### Density of states near the Fermi level and Fermi velocity of crystals that contain cobalt

For 9 crystals that contain cobalt, the table gives the density of states near the Fermi level and Fermi velocity as calculated in VASP at the LDA level. Structure relaxation was done separately, with PBEsol, before these runs.

```
crystal,DOS within 0.2 eV of the Fermi level (states/eV per atom),mean Fermi velocity (×10⁵ m/s)
AlCoCuW (P4mm),0.6,3.58
FeCo (R-3m),1.9,2.44
AlCoCu (I4mm),0.5,3.79
CoRu3 (P-6m2),1.0,4.42
CoCuAg2 (P4mm),0.9,2.75
AlCoNiPt (Pmmm),1.1,2.34
Fe2CoNi (P4/mmm),1.3,2.24
FeCo (CsCl type),1.0,2.87
ZrCoN2 (R-3m),0.7,2.96
```

The Fermi velocity ranges from 2.24 ×10⁵ m/s for Fe2CoNi to 4.42 ×10⁵ m/s for CoRu3. Crystals with a higher density of states near the Fermi level mostly have a lower Fermi velocity.

CoRu3 and ZrCoN2 go against this tendency. CoRu3 has the higher density of states near the Fermi level (1.0 states/eV per atom against 0.7 states/eV per atom), yet its Fermi velocity is higher: 4.42 ×10⁵ m/s against 2.96 ×10⁵ m/s. The mean Fermi velocity is 2.52 ×10⁵ m/s among the 3 crystals that contain iron and 3.31 ×10⁵ m/s among the rest.